For 10 crystals of space group Imm2 that contain nitrogen, the band gaps listed in the table are results of calculations carried out with Quantum ESPRESSO 7.5 at the rev-vdW-DF2 level. The mean atomic mass requires no calculation, since it is fixed by the formula of each crystal.

| crystal | band gap (eV) | mean atomic mass (u) |
|---|---|---|
| InB3N4 | 0.0 | 25.41 |
| InB7N8 | 0.0 | 18.91 |
| B4P3N | 0.2 | 18.77 |
| AlB3SbN3 | 0.7 | 27.90 |
| AlB3AsN3 | 1.0 | 22.04 |
| AlB3PN3 | 1.2 | 16.55 |
| B4PN3 | 1.4 | 14.53 |
| GaB3N4 | 1.5 | 19.77 |
| AlB7N8 | 2.0 | 13.42 |
| AlB3N4 | 2.7 | 14.43 |

On the whole, the band gap and the mean atomic mass move in opposite directions: where the band gap is larger, the mean atomic mass is usually lower. One departure from the trend concerns AlB3SbN3 and InB7N8. Although the band gap of AlB3SbN3 is larger, at 0.7 eV compared with 0.0 eV, its mean atomic mass is higher, 27.90 u against 18.91 u. Replacing one element by the next heavier member of its group, as in AlB3N4 2.7 eV, GaB3N4 1.5 eV, InB3N4 0.0 eV, lowers the band gap each time. Calculations of this kind do not show whether all of these crystals can be made, and some of them exist only on paper.